Table of band gap and formation energy for crystals of space group P-1

This entry collects band gap and formation energy for 18 crystals of space group P-1. None of the values is measured: I calculated all of them in Quantum ESPRESSO with PBE.

```
crystal	band gap (eV)	formation energy (eV/atom)
Y5Al3O12	5.2	-3.2875
Al2SiO5	5.4	-2.9004
Hf2SiGeO8	2.7	-2.6673
Mg10ZnCdO12	3.0	-2.4032
ZnAl3GaCdO8	1.9	-2.1307
MgZnO2	2.0	-1.9848
LiZnP2HO7	4.6	-1.9627
MgMoH2O5	4.0	-1.9049
Li8WSnO8	2.3	-1.8871
LuGaAg2O4	1.2	-1.7423
ZnAgP2HO7	2.6	-1.6732
YSc8InN10	0.5	-1.6518
Sc8AlGaN10	0.4	-1.6093
YScIn2N4	0.8	-0.7180
TiTlAsSe5	0.8	-0.4981
YW6P4Cl4	0.0	-0.3124
Li9Al4	0.0	-0.1671
CoCuAs4	0.0	-0.0534
```

Where one crystal has a larger band gap than another, its formation energy is usually lower. The formation energy of LiZnP2HO7 is higher than that of Hf2SiGeO8 (-1.9627 eV/atom against -2.6673 eV/atom), even though LiZnP2HO7 has the larger band gap (4.6 eV against 2.7 eV). Among the crystals that contain oxygen, 11 in all, the formation energy averages -2.2313 eV/atom. The remaining crystals average -0.7157 eV/atom.